### Calculated values of mean nearest-neighbour distance and density, crystals with the half-Heusler structure

This table collects calculated mean nearest-neighbour distance and density for 11 crystals with the half-Heusler structure. The calculations used PBE and were carried out in SIESTA. Unlike the other columns, the mean atomic mass follows from the formula alone.

\begin{tabular}{lrrr}
\hline
crystal & mean atomic mass (u) & mean nearest-neighbour distance (Å) & density (g/cm³) \\
\hline
InCuPt & 124 & 2.612 & 11.3 \\
ZrPtSn & 135 & 2.781 & 10.2 \\
MnPtSb & 124 & 2.706 & 10.1 \\
ZrNiSn & 90 & 2.663 & 7.7 \\
NiPdSi & 64 & 2.431 & 7.3 \\
CaMgGe & 46 & 2.949 & 2.9 \\
LuAuSn & 164 & 2.887 & 11.0 \\
MnHgSi & 95 & 2.707 & 7.7 \\
ZrPdSn & 105 & 2.773 & 8.0 \\
FeSiAs & 53 & 2.421 & 6.0 \\
NiSiGe & 53 & 2.436 & 5.9 \\
\hline
\end{tabular}

At 11.3 g/cm³, the density of InCuPt is the highest in the set. The density of CaMgGe, 2.9 g/cm³, is the lowest. Crystals with a higher mean atomic mass tend to have a higher density as well, though not without exception. Compare ZrPtSn and InCuPt: the mean atomic mass is 135 u for ZrPtSn and 124 u for InCuPt, so ZrPtSn has the higher mean atomic mass. Its density is nevertheless lower, at 10.2 g/cm³ against 11.3 g/cm³. The lower density of ZrPtSn compared with InCuPt comes from looser packing, not lighter atoms. The volume per atom is 22.067 Å³ for ZrPtSn and 18.290 Å³ for InCuPt, while the mean atomic mass of ZrPtSn is the higher. A mean density of 10.5 g/cm³ is found for the 3 crystals that contain platinum. The other crystals average 7.1 g/cm³. The density increases monotonically along the group series ZrNiSn 7.7 g/cm³, ZrPdSn 8.0 g/cm³, ZrPtSn 10.2 g/cm³.